Below you find the linear thermal expansion coefficient at 300 K, density and bulk modulus for 9 crystals of space group Cm. The numbers are calculated values. We used PET-OMAD-S in UPET.

```
crystal      linear thermal expansion at 300 K (×10⁻⁶/K)  density (g/cm³)  bulk modulus (GPa)
Cd4Te3S                                             4.44            5.665               43.36
Ba2Mg4Bi3As                                        15.67            5.639               35.55
Cs3RbPd2C4                                         18.23            4.479               31.99
Cd4TeSe3                                            4.30            5.708               47.47
Mg2TeSe                                             3.43            3.583               38.47
Ca2Mg3CdSb4                                        16.45            4.516               40.97
B4P3N                                               3.89            3.082              189.13
Cd4SeS3                                             3.03            5.072               57.97
MgZn3O4                                             3.39            4.988              135.39
```

Crystals with a higher bulk modulus tend to have a smaller linear thermal expansion coefficient at 300 K. The tendency does not always hold. For Cd4Te3S the bulk modulus is 43.36 GPa, for Mg2TeSe it is 38.47 GPa. The linear thermal expansion coefficient at 300 K of Cd4Te3S is 4.44 ×10⁻⁶/K, which is larger than the 3.43 ×10⁻⁶/K of Mg2TeSe. The same happens with B4P3N and Cd4SeS3. B4P3N has a higher bulk modulus than Cd4SeS3 (189.13 GPa vs. 57.97 GPa). But the linear thermal expansion coefficient at 300 K of B4P3N is larger: 3.89 ×10⁻⁶/K vs. 3.03 ×10⁻⁶/K.